Density and volume per atom of crystals that contain ruthenium

The table lists the density and volume per atom of 8 crystals that contain ruthenium, as calculated with PBE in VASP 6.6.1. The mean atomic mass is not a result of the calculations but follows directly from the formula.

```
crystal    structure  density (g/cm³)  volume per atom (Å³)  mean atomic mass (u)
EuRu3     Cu3Au type            11.09                 17.03                 113.8
InRu2       fluorite             9.21                 19.04                 105.7
Ti2Ru          P-6m2             6.75                 16.15                  65.6
RuB5           F-43m             5.86                  7.33                  25.9
Al4GaRu2       P-6m2             5.57                 16.16                  54.3
Al2RuCN2      I4/mmm             4.81                 11.23                  32.5
Sc3PdRu        Pm-3m             4.80                 23.69                  68.5
KRu        CsCl type             4.42                 26.30                  70.1
```

Crystals with a higher mean atomic mass tend to have a larger volume per atom as well. An exception is formed by EuRu3 and Sc3PdRu: the mean atomic mass of EuRu3 (113.8 u) is higher than that of Sc3PdRu (68.5 u), yet its volume per atom (17.03 Å³) is smaller than that of Sc3PdRu (23.69 Å³). Among the crystals listed, KRu has the largest volume per atom, at 26.30 Å³, and RuB5 the smallest, at 7.33 Å³. PBE usually gives volumes slightly above the measured values. The densities are accordingly slightly too low.